Calculated values of Debye temperature, Poisson's ratio and mean nearest-neighbour distance for crystals that contain potassium

Using the unnamed code, we computed the Debye temperature, Poisson's ratio and mean nearest-neighbour distance of 11 crystals that contain potassium at the PBEsol level. The results are listed in the table.

```
crystal	elastic Debye temperature (K)	Poisson's ratio	mean nearest-neighbour distance (Å)
K4PdPt (R-3m)	141	0.29	3.25
K2GeSnSb2 (P3m1)	193	0.25	3.04
K2TaSbO6 (P4/mmm)	629	0.22	2.15
KLi3Tl2I3Br3 (Cm)	142	0.31	2.97
KBaTi2O6 (Fm-3m)	641	0.25	2.14
Rb2KF3 (C2/c)	252	0.28	2.72
K2NbRuO6 (Fm-3m)	694	0.25	2.10
K2ZrRuO6 (Fm-3m)	647	0.25	2.10
K4CdP2 (R-3m)	200	0.29	2.89
KNaNb2O6 (R3m)	366	0.41	2.05
CsK3F4 (Pm-3m)	257	0.29	2.77
```

The mean nearest-neighbour distance and the Debye temperature are inversely correlated: where the mean nearest-neighbour distance is larger, the Debye temperature is usually lower. For KBaTi2O6 and KNaNb2O6 the trend is reversed: KBaTi2O6 has the larger mean nearest-neighbour distance of the two (2.14 Å against 2.05 Å), while its Debye temperature is higher (641 K against 366 K). Of all entries, the mean nearest-neighbour distance is largest for K4PdPt, at 3.25 Å, and smallest for KNaNb2O6, at 2.05 Å.